**Density, bulk modulus and Debye temperature across crystals that contain nitrogen**

This memo reports density, bulk modulus and Debye temperature for 18 crystals that contain nitrogen. All values come from PET-OMat-S+D3(BJ) calculations in UPET.

| crystal | structure | density (g/cm³) | bulk modulus (GPa) | elastic Debye temperature (K) |
|---|---|---|---|---|
| AlGaB2N4 | Cm | 4.37 | 249.99 | 994 |
| B2PN | Cm | 2.91 | 184.29 | 937 |
| AlN | wurtzite | 3.27 | 195.80 | 929 |
| YSc5N6 | P4/mmm | 4.66 | 192.29 | 821 |
| Sc5AlGaN7 | Cm | 4.69 | 208.99 | 815 |
| Sc4InN5 | I4/m | 5.26 | 199.98 | 750 |
| Sc2AlInN4 | R-3m | 5.51 | 202.48 | 698 |
| Sc3Ga2InN6 | C2 | 5.96 | 203.83 | 645 |
| Al2PN | R3m | 2.78 | 116.52 | 632 |
| Sc3In2N5 | R-3m | 6.11 | 186.87 | 628 |
| GaN | zinc blende | 6.04 | 174.62 | 617 |
| YScInN3 | Cmmm | 6.25 | 168.20 | 594 |
| YScIn2N4 | Pmm2 | 6.82 | 170.35 | 533 |
| Sc2Al2GaInN6 | Cm | 4.52 | 157.60 | 526 |
| AlIn3N4 | P-43m | 6.24 | 141.90 | 457 |
| YGa2InN4 | I-4 | 5.94 | 140.50 | 405 |
| Y4AlGaN6 | R3 | 4.89 | 123.91 | 370 |
| InBAsN | Amm2 | 4.55 | 67.59 | 253 |

- The bulk modulus and the Debye temperature mostly increase together across the table.
- Sc3Ga2InN6 and B2PN go the other way. Sc3Ga2InN6 has the higher bulk modulus, 203.83 GPa against 184.29 GPa, and still its Debye temperature is lower, 645 K against 937 K.
- The bulk modulus ranges from 67.59 GPa for InBAsN up to 249.99 GPa for AlGaB2N4.
- B2PN and Sc3In2N5 agree closely in bulk modulus at 184.29 GPa and 186.87 GPa, but their Debye temperatures of 937 K and 628 K are clearly apart.